The 6 films with (100) faces in the table below are compared by their work function, surface energy, density of states near the Fermi level and mean nearest-neighbour distance. Every entry is a calculated value, obtained with PBEsol as implemented in VASP.

| crystal | crystal structure | film | work function (eV) | surface energy (J/m²) | DOS within 0.2 eV of the Fermi level (states/eV per atom) | mean nearest-neighbour distance (Å) |
|---|---|---|---|---|---|---|
| Ta5Nb(100) | P2/m | 11.4 Å | 4.1 | 2.9 | 1.1 | 2.7104 |
| LaTiSi2(100) | Pmn2_1 | 3.7 Å | 3.1 | 1.3 | 1.0 | 2.5493 |
| Nb3V(100) | Pmma | 4.8 Å | 3.8 | 2.5 | 0.9 | 2.5938 |
| TaSiAs(100) | P4/nmm | 3.5 Å | 4.8 | 1.8 | 0.5 | 2.4671 |
| Ru2SiC(100) | P2_1 | 13.2 Å | 4.5 | 2.2 | 0.5 | 2.0776 |
| RuB2(100) | Pmmn | 7.1 Å | 5.0 | 2.9 | 0.3 | 1.8816 |

As a rule, though not without exceptions, the mean nearest-neighbour distance rises with the density of states near the Fermi level. The tendency does not hold everywhere. For LaTiSi2(100), the density of states near the Fermi level is 1.0 states/eV per atom, above the 0.9 states/eV per atom of Nb3V(100), but the mean nearest-neighbour distance of LaTiSi2(100), 2.5493 Å, is smaller than that of Nb3V(100), 2.5938 Å. Of all the entries, Ta5Nb(100) shows the highest density of states near the Fermi level and RuB2(100) the lowest: 1.1 states/eV per atom against 0.3 states/eV per atom.